Table below has 12 point defects in crystals that contain rubidium. Columns: outward shift of the neighbours and maximum shift of a host atom. All values calculated with SevenNet-0 in SevenNet.

```
crystal      crystal structure                                                                        defect  mean outward shift of neighbours (Å)  max. shift of a host atom (Å)
Rb4TeS                    R-3m                                                   S vacancy, cell of 23 atoms                                  0.39                           0.45
CsRbI2                    R-3m                                                   I vacancy, cell of 27 atoms                                  0.30                           0.36
CsRb4Ca2As3             I4/mmm                                    As vacancy (4-fold site), cell of 29 atoms                                  0.23                           0.24
RbLiSe                  P4/nmm                                                  Li vacancy, cell of 23 atoms                                  0.13                           0.18
RbClO3                     R3m                                                   O vacancy, cell of 34 atoms                                  0.07                           0.22
RbLaS2                    R-3m          Rb vacancy, −2% biaxial strain in the (0001) plane, cell of 27 atoms                                  0.05                           0.11
RbMgF3        cubic perovskite                                                  Rb vacancy, cell of 34 atoms                                  0.04                           0.06
CsRbClF                   P4mm                                                  Cl vacancy, cell of 31 atoms                                  0.04                           0.16
RbMg4ScAs4                P2/m                             Sc-on-Mg antisite (7-fold site), cell of 30 atoms                                  0.02                           0.42
RbAuSe                    Cmcm         Rb vacancy, +1.6% biaxial strain in the (100) plane, cell of 23 atoms                                 -0.04                           0.42
Rb2Ca2SbAs                P4mm  As-on-Sb antisite, +1.5% biaxial strain in the (001) plane, cell of 24 atoms                                 -0.09                           0.15
Rb6AsP                   P-6m2                     Rb vacancy (next to 1 As, 3 P and 7 Rb), cell of 23 atoms                                 -0.14                           0.61
```

The Rb vacancy in Rb6AsP has the largest maximum shift of a host atom in the table, 0.61 Å. The Rb vacancy in RbMgF3 has the smallest, 0.06 Å. Checked maximum shift of a host atom against outward shift of the neighbours. No clear relation in this set.